Below are the minimum direct gaps of 9 crystals that contain calcium. They come from G0W0@PBE calculations in VASP. We used structures relaxed with PBEsol. Unlike the other columns, the mean atomic mass needs no calculation. The formula gives it.

```
crystal    structure  mean atomic mass (u)  minimum direct gap (eV)
CaMgS2          R-3m                  32.1                      5.2
CaPbO2         P-6m2                  69.8                      2.2
CaMg2BiAs       P3m1                  74.5                      1.2
CaTi2PbO6     P4/mmm                  43.9                      3.3
CaTiO3          P4mm                  27.2                      4.6
CaC2          I4/mmm                  21.4                      4.2
Na3CaYSe4      P-43m                  57.1                      4.2
CaSnS2          R-3m                  55.7                      1.8
Ca2ZrTiO6      Fm-3m                  31.5                      4.1
```

A trend links the two properties. When the minimum direct gap is larger, the mean atomic mass is usually lower. CaMgS2 and CaC2 go against this trend. The minimum direct gap of CaMgS2 is larger (5.2 eV against 4.2 eV). Yet its mean atomic mass is higher: 32.1 u against 21.4 u. Another exception involves Na3CaYSe4 and CaTi2PbO6. Na3CaYSe4 has the larger minimum direct gap, with 4.2 eV compared with 3.3 eV for CaTi2PbO6. Even so, its mean atomic mass of 57.1 u is higher than the 43.9 u of CaTi2PbO6.